A table of mean nearest-neighbour distance, bulk modulus, density and transverse speed of sound for crystals of four elements

The table lists the mean nearest-neighbour distance, bulk modulus, density and transverse speed of sound of 9 crystals of four elements, all calculated with PET-OMAD-S in UPET.

| crystal | structure | mean nearest-neighbour distance (Å) | bulk modulus (GPa) | density (g/cm³) | transverse speed of sound (km/s) |
|---|---|---|---|---|---|
| Zr2HfTiN4 | P-6m2 | 2.2114 | 243.35 | 8.744 | 4.055 |
| Zr2Ta2CN | P3m1 | 2.2028 | 179.83 | 10.761 | 2.714 |
| Y3Al3In2N8 | Cm | 2.1690 | 161.91 | 6.120 | 3.866 |
| YIn2Cu3O6 | C2/m | 1.9146 | 127.93 | 5.926 | 2.297 |
| Ga2In4As3N3 | Cm | 2.2065 | 85.66 | 6.140 | 2.211 |
| Si5GeSnPb | Cm | 2.4500 | 65.06 | 4.658 | 2.588 |
| Al8Bi2Sb3As3 | Fmm2 | 2.5537 | 53.32 | 4.660 | 2.450 |
| Al3InSb3As | Pm | 2.5941 | 49.88 | 4.592 | 2.408 |
| ScAuTeS | Pmm2 | 2.5388 | 47.65 | 7.573 | 1.983 |

The transverse speed of sound and the bulk modulus largely go together: a higher transverse speed of sound usually comes with a higher bulk modulus. Si5GeSnPb and YIn2Cu3O6 provide a counterexample. The transverse speed of sound of Si5GeSnPb is higher (2.588 km/s against 2.297 km/s), but the bulk modulus of Si5GeSnPb is lower (65.06 GPa against 127.93 GPa). At 243.35 GPa, the bulk modulus of Zr2HfTiN4 is the highest in the table. At the other end stands ScAuTeS, whose bulk modulus of 47.65 GPa is the lowest.

It should be kept in mind that such calculations do not establish that all of these crystals can be prepared, since some of them exist only on paper.